**Calculated change in volume per atom and distance to the site's neighbours of silicon-doped crystals**

The table below lists change in volume per atom and distance to the site's neighbours for 7 silicon-doped crystals, all calculated with GFN1-xTB in tblite.

```
crystal,crystal structure,defect,change in volume (%),mean distance to neighbours (Å)
Al3GaAsP3,Cm,"Si-doped, −1% biaxial strain in the (001) plane, cell of 32 atoms",0.9,2.31
GaAl3As4,Pm,"Si-doped, cell of 32 atoms",0.3,2.35
B3AsP2,Pmm2,"Si-doped, cell of 24 atoms",4.9,2.22
Ga2O3,C2/m,"Si-doped, cell of 30 atoms",1.9,1.66
AlGa2In3P6,P3m1,"Si-doped, cell of 36 atoms",-0.1,2.30
Al3Ga2SbAs4,R3m,"Si-doped, cell of 40 atoms",0.3,2.39
Ge,R-3,"Si-doped, cell of 32 atoms",-0.4,2.51
```

A larger change in volume per atom goes, on the whole, with a smaller distance to the site's neighbours. Against the trend, Si-doped GaAl3As4 combines a larger change in volume per atom than Si-doped AlGa2In3P6 (0.3 % versus −0.1 %) with a larger distance to the site's neighbours (2.35 Å versus 2.30 Å). In this set the distance to the site's neighbours is largest for Si-doped Ge (2.51 Å) and smallest for Si-doped Ga2O3 (1.66 Å).